**Calculated maximum atomic spin moment and gap between filled and empty levels of point defects in crystals that contain fluorine**

Calculated values of maximum atomic spin moment and gap between filled and empty levels are reported here for 9 point defects in crystals that contain fluorine. They were obtained with GPAW 26.7.0 at the LDA level.

| crystal | crystal structure | defect | max. spin moment of an atom (μB) | gap between filled and empty levels (eV) |
|---|---|---|---|---|
| CaF2 | fluorite | F vacancy, cell of 23 atoms | 0.030 | 0.38 |
| Sr2CaF6 | P-3m1 | Ca vacancy, cell of 35 atoms | 0.143 | 0.00 |
| AgAuF4 | I4/mcm | 12.5% O | 0.232 | 0.00 |
| TiTl4SnF12 | P-3m1 | Pb-doped, cell of 36 atoms | 0.278 | 0.08 |
| BaCaCl2F2 | P4mm | 25% S | 0.367 | 0.04 |
| VF4 | – | 12.5% O, sheet | 0.771 | 0.18 |
| NiPtF6 | R-3 | H interstitial, cell of 33 atoms | 1.562 | 0.00 |
| Na2FeCoF6 | C2/m | F vacancy (next to 1 Co, 1 Fe and 2 Na), cell of 29 atoms | 3.583 | 0.00 |
| Cs2TlFeF6 | Fm-3m | Hg-doped, cell of 40 atoms | 4.056 | 0.06 |

The data do not reveal any clear connection between the gap between filled and empty levels and the maximum atomic spin moment.